The following entries cover 10 crystals of three elements. Their mean nearest-neighbour distance, density and net spin moment per atom are calculated values, obtained with PBEsol in the unnamed code. The column of mean atomic mass is fixed by the formula of each crystal and is not a computed result.

```
crystal   structure  mean nearest-neighbour distance (Å)  mean atomic mass (u)  density (g/cm³)  net moment per atom (μB)
MnPtGe     P6_3/mmc                                2.558                 107.5           12.362                       1.1
DyPt2Si2     P4/nmm                                2.553                 121.8           11.922                       0.9
TaAlCo2     Heusler                                2.550                  81.4           10.596                       0.5
MnRu2Ge     Heusler                                2.567                  82.4           10.516                       0.8
NiCuAg         P3m1                                2.519                  76.7            9.888                       0.1
RePbF6         R-3m                                2.047                  63.4            7.636                       0.4
VMnB           Fmmm                                2.172                  38.9            6.920                       0.1
CrCo3Si4         R3                                2.284                  42.6            6.464                       0.1
KGdTe2         R-3m                                3.188                 112.9            5.376                       1.8
LiFeO2         R-3m                                1.959                  23.7            4.968                       0.2
```

A higher mean atomic mass generally goes with a larger net spin moment per atom in this table, with some exceptions. One exception is NiCuAg: its mean atomic mass of 76.7 u is higher than the 23.7 u of LiFeO2, but its net spin moment per atom, 0.1 μB, is smaller than that of LiFeO2, 0.2 μB.